# Computed effective hole mass and minimum direct gap of crystals of space group P-3m1

I calculated the effective hole mass and minimum direct gap of 7 crystals of space group P-3m1 with AM05 in SIESTA, and the results are in the table below. The relaxation of the structures was done separately, with PBEsol, before these calculations. The mean atomic mass is given by the formula alone, so it is not a calculated result.

```
crystal     hole mass (mₑ)  mean atomic mass (u)  minimum direct gap (eV)
LaYO3                 8.18                 55.16                    3.936
LaLuO3                5.66                 72.38                    4.001
LaScO3                3.59                 46.37                    2.958
LaAlO3                1.43                 42.78                    2.736
Ca3ZrTi2O9            1.30                 30.08                    2.394
Sr3ZrTi2O9            1.17                 39.59                    2.385
Ba3ZrTi2O9            1.13                 49.53                    2.288
```

- Crystals with a larger minimum direct gap mostly have a larger effective hole mass as well.
- Compare LaLuO3 and LaYO3: the minimum direct gap is larger for LaLuO3 (4.001 eV, against 3.936 eV), but the effective hole mass is smaller (5.66 mₑ, against 8.18 mₑ).
- In the series Ca3ZrTi2O9 2.394 eV, Sr3ZrTi2O9 2.385 eV, Ba3ZrTi2O9 2.288 eV, only one element changes, moving down a group of the periodic table, and the minimum direct gap falls at every step.
- Taking the 4 crystals that contain lanthanum on their own, their minimum direct gap averages 3.408 eV, against 2.356 eV for the rest.